Below are calculated values of formation energies for 17 crystals that contain boron. The calculations used LDA in CP2K. The mean atomic mass is not a calculated result. It follows from the formula.

| crystal | structure | formation energy (eV/atom) | mean atomic mass (u) |
|---|---|---|---|
| AlGaBSb3 | Cm | 0.281 | 78.80 |
| Ga3BSb2N2 | Pm | −0.247 | 61.44 |
| InBP2 | R3m | 0.127 | 46.89 |
| AlB2As3 | P-6m2 | 0.276 | 45.56 |
| AlB3As4 | P-6m2 | 0.712 | 44.89 |
| Ni2B | I4/mcm | −0.357 | 42.73 |
| GaBAsN | R3m | −0.429 | 42.37 |
| B2TeC | P3m1 | 0.855 | 40.31 |
| AlGaBP3 | Cm | −0.139 | 33.41 |
| AlB5Sb2N4 | Cm | −0.465 | 31.72 |
| AlBAsN | R3m | −0.752 | 31.68 |
| AlBP2 | P-6m2 | 0.061 | 24.93 |
| GaB5P3N3 | P3m1 | −0.455 | 21.56 |
| ScBN2 | P3m1 | −1.087 | 20.95 |
| AlB3P2N2 | P3m1 | −0.348 | 18.67 |
| AlB5P3N3 | P3m1 | −0.478 | 18.00 |
| AlB3N4 | Imm2 | −1.143 | 14.43 |

B2TeC has the highest formation energy in the table, at 0.855 eV/atom. AlB3N4 has the lowest, at −1.143 eV/atom. A higher mean atomic mass usually goes with a higher formation energy here. This is a tendency, not a strict rule.

Ga3BSb2N2 has a higher mean atomic mass than B2TeC, at 61.44 u against 40.31 u. Yet its formation energy is lower, at −0.247 eV/atom against 0.855 eV/atom. The mean formation energy is −0.600 eV/atom for the 9 crystals that contain nitrogen. It is 0.227 eV/atom for the remaining ones.